**Crystals of space group C2/c that contain oxygen: band gap on the k-point mesh and maximum atomic spin moment**

Below are 9 crystals of space group C2/c that contain oxygen with their band gap on the k-point mesh and maximum atomic spin moment, calculated with PBE+U using VASP. Zero stands for any gap under 0.1 eV.

<table>
<tr><th>crystal</th><th>gap on the k-point mesh (eV)</th><th>max. spin moment of an atom (μB)</th></tr>
<tr><td>Cs4Cr2O5</td><td>1.6</td><td>2.8</td></tr>
<tr><td>LiFeSi2O6</td><td>3.0</td><td>4.3</td></tr>
<tr><td>K2Ni3O4</td><td>2.0</td><td>1.8</td></tr>
<tr><td>VCu2AgO4</td><td>1.1</td><td>0.0</td></tr>
<tr><td>MgMnSi2O6</td><td>3.4</td><td>4.6</td></tr>
<tr><td>Li2MnAs2O7</td><td>2.0</td><td>4.6</td></tr>
<tr><td>CdFe4O7</td><td>2.8</td><td>4.2</td></tr>
<tr><td>Zr2Ni3O8</td><td>0.0</td><td>1.7</td></tr>
<tr><td>KGdC2O6</td><td>4.0</td><td>6.8</td></tr>
</table>

Ordering the crystals by rising band gap on the k-point mesh puts them roughly in order of rising maximum atomic spin moment too. The tendency does not hold for LiFeSi2O6 and Li2MnAs2O7. With 3.0 eV, LiFeSi2O6 has a larger band gap on the k-point mesh than Li2MnAs2O7 (2.0 eV), while its maximum atomic spin moment, 4.3 μB, is smaller than that of Li2MnAs2O7 (4.6 μB).